We report surface energy, work function and mean nearest-neighbour distance of 8 films with (0001) faces, all computed with r2SCAN using VASP 6.6.1.

```
crystal         crystal structure    film  surface energy (J/m²)  work function (eV)  mean nearest-neighbour distance (Å)
CrSi2(0001)                P6_222  10.5 Å                    2.0               4.206                                 2.40
Al4CoIr2(0001)               R-3m  13.3 Å                    1.6               4.532                                 2.48
WSi2(0001)                 P6_222  11.0 Å                    2.0               4.221                                 2.50
Ru(0001)                      hcp   8.6 Å                    2.8               4.981                                 2.57
Te(0001)                   P3_121   9.9 Å                    0.4               4.665                                 2.77
ZnAg3(0001)              P6_3/mmc  11.6 Å                    0.9               4.643                                 2.83
Sb(0001)                     R-3m  14.7 Å                    0.2               4.240                                 2.93
Li(0001)                     R-3m   7.4 Å                    0.5               3.419                                 2.96
```

The work function ranges from 3.419 eV for Li(0001) to 4.981 eV for Ru(0001). Sorting by work function reveals no consistent pattern in the surface energy. WSi2(0001) and Sb(0001) match closely in work function, at 4.221 eV and 4.240 eV, yet their surface energies are 2.0 J/m² and 0.2 J/m².